Calculated formation energy and band gap of crystals that contain caesium

The following values of formation energy and band gap for 9 crystals that contain caesium are calculated, not measured. The calculations used LDA as implemented in VASP 6.6.1. The mean atomic mass column is derived from the formula, not from the calculations.

```
crystal             formation energy (eV/atom)  band gap (eV)  mean atomic mass (u)
CsYAl8 (C2/m)                            -0.07          0.000                 43.77
Cs2Al2Br3F3 (R3m)                        -2.28          2.441                 61.65
Cs2Ga2Br3F3 (R3m)                        -2.04          2.648                 70.20
CsK2 (P6_3/mmc)                          -0.01          0.000                 70.37
Cs2Ge2I2Br3Cl (P1)                       -1.33          0.172                 94.00
Cs2Ge2I3Br3 (Cm)                         -1.27          0.219                103.15
CsIn4Se3 (P4/mmm)                        -0.30          0.000                103.64
Cs4Ba5Na3 (Amm2)                          0.13          0.000                107.27
CsPbBr3 (I4/mcm)                         -1.54          1.393                115.96
```

There is a broad tendency for the band gap to fall as the formation energy rises, with some exceptions. Compare Cs2Ga2Br3F3 and Cs2Al2Br3F3: the formation energy is higher for Cs2Ga2Br3F3 (-2.04 eV/atom as opposed to -2.28 eV/atom), yet the band gap of Cs2Ga2Br3F3 is larger, at 2.648 eV against 2.441 eV. Averaged over the 5 crystals that contain bromine, the band gap is 1.375 eV, compared with 0.000 eV for the others. Band gaps calculated with LDA are usually smaller than measured ones.